GPAW 26.7.0 calculations with LDA give the band gap and effective electron mass listed here for 8 crystals of three elements. Before these calculations, each structure was relaxed with r2SCAN. The atomic mass column is taken from the chemical formula alone.

```
crystal           mean atomic mass (u)  band gap (eV)  electron mass (mₑ)
RbKTe3 (Cmc2_1)                    101          0.553               0.523
BeSO4 (F-43m)                       18          5.985               0.707
AlGa2As3 (Cm)                       65          0.627               0.043
MnCdS2 (Cm)                         58          0.936               0.215
Y2CdS4 (spinel)                     60          0.901               0.210
ZrSiC2 (R3m)                        36          0.941               0.497
HfSnO4 (P-42_1m)                    60          2.547               0.401
LuAl3O6 (R3)                        35          5.021               0.401
```

BeSO4 has the largest band gap in the table, 5.985 eV, and RbKTe3 the smallest, 0.553 eV. The mean atomic mass and the band gap tend to move in opposite directions: a higher mean atomic mass mostly comes with a smaller band gap. The trend fails for HfSnO4 against MnCdS2. Mean atomic mass: 60 u and 58 u. Band gap: 2.547 eV and 0.936 eV. So HfSnO4 has the higher mean atomic mass, yet its band gap is larger.